### Minimum direct gap and effective hole mass of crystals of space group Pmm2

Here are 6 crystals of space group Pmm2. The columns show minimum direct gap and effective hole mass. These are calculated values. The method is LDA, and the program is SIESTA. The geometries were not relaxed in this step. They had been relaxed with r2SCAN before. The atomic mass column needs no calculation. The formula fixes it.

```
crystal      minimum direct gap (eV)  mean atomic mass (u)  hole mass (mₑ)
Zr2SnPbO6                        1.7                    60             0.6
Al2SbAs                          0.9                    63             0.2
Mg2ZnHgTe3S                      0.7                    91             0.5
Zr3TiO8                          2.8                    37             1.6
TaVO5                            1.2                    45             2.3
Zn2Cd4Te5Se                      0.5                   108             0.1
```

Compare the effective hole mass with the mean atomic mass. Crystals with a larger effective hole mass mostly have a lower mean atomic mass. This is a tendency, not a rule. An exception is Mg2ZnHgTe3S compared with Al2SbAs. Its effective hole mass is larger: 0.5 mₑ versus 0.2 mₑ. Its mean atomic mass is higher: 91 u versus 63 u. TaVO5 has the largest effective hole mass in the table, at 2.3 mₑ. Zn2Cd4Te5Se has the smallest, at 0.1 mₑ.